# Table of formation energy, Fermi velocity and density of states near the Fermi level for crystals that contain copper

For 15 crystals that contain copper, formation energy, Fermi velocity and density of states near the Fermi level were calculated with PBEsol in VASP 6.6.1 and are tabulated below.

```
crystal,structure,formation energy (eV/atom),mean Fermi velocity (×10⁵ m/s),DOS within 0.2 eV of the Fermi level (states/eV per atom)
Cu3Si,Fm-3m,-0.06,10.983,0.221
BeCuS2,P-4m2,-0.61,3.089,0.537
CoNiCuSn,F-43m,0.03,3.508,0.870
TiCu,WC type,0.10,2.932,1.072
CuIr2,fluorite,0.83,3.569,1.459
Hf2AlCu,P4/mmm,-0.25,3.882,0.617
AlCu,Cmmm,-0.04,8.521,0.265
ZnNiCuAu,F-43m,-0.07,7.475,0.443
Ta3Cu,Cu3Au type,0.16,3.796,1.117
Cu3Pd,Pmmm,-0.07,7.753,0.313
Al2CuAu,P-3m1,-0.22,9.695,0.385
Cu2IN,C2,0.28,3.374,0.690
AlCuAg,half-Heusler,0.10,11.410,0.387
Ti2CuPd,Pmm2,-0.32,2.502,1.057
InNi2Cu,F-43m,-0.02,5.726,0.583
```

Crystals whose density of states near the Fermi level is higher tend to have a lower Fermi velocity. One case against the tendency is Ta3Cu versus BeCuS2: density of states near the Fermi level 1.117 states/eV per atom against 0.537 states/eV per atom, but Fermi velocity 3.796 ×10⁵ m/s against 3.089 ×10⁵ m/s, so the Fermi velocity of Ta3Cu is higher.